## Computed surface energy, band gap, electron affinity and ionisation energy for a set of films with (11-20) faces that contain antimony

For 9 films with (11-20) faces that contain antimony, the surface energy, band gap, electron affinity and ionisation energy were calculated with r2SCAN. The program used was VASP. The table below shows the results.

| crystal | crystal structure | film | surface energy (J/m²) | band gap (eV) | electron affinity (eV) | ionisation energy (eV) |
|---|---|---|---|---|---|---|
| In2SbAs(11-20) | P3m1 | 8.9 Å | 0.39 | 1.2 | 3.9 | 5.128 |
| AlGa2In2Sb5(11-20) | R3m | 4.5 Å | 0.41 | 1.4 | 3.7 | 5.112 |
| Ga3In2SbAs4(11-20) | R3m | 4.2 Å | 0.46 | 1.7 | 3.6 | 5.344 |
| AlGa2Sb2As(11-20) | P3m1 | 4.2 Å | 0.47 | 1.6 | 3.7 | 5.304 |
| Al2InSb3(11-20) | P3m1 | 6.7 Å | 0.58 | 0.4 | 4.7 | 5.058 |
| AlInSbP(11-20) | P3m1 | 6.4 Å | 0.61 | 1.1 | 4.3 | 5.372 |
| Al4GaSb5(11-20) | R3m | 8.7 Å | 0.63 | 1.0 | 4.1 | 5.042 |
| CaCuSb(11-20) | P6_3/mmc | 8.8 Å | 0.92 | 1.0 | 3.0 | 4.040 |
| CaSb2O6(11-20) | P-31m | 5.3 Å | 1.32 | 2.8 | 4.4 | 7.204 |

The table shows a tendency for the band gap to increase with the ionisation energy. Some crystals do not fit this tendency. AlInSbP(11-20) and AlGa2In2Sb5(11-20) do not follow this tendency. AlInSbP(11-20) has the higher ionisation energy (5.372 eV against 5.112 eV), but its band gap is smaller (1.1 eV against 1.4 eV).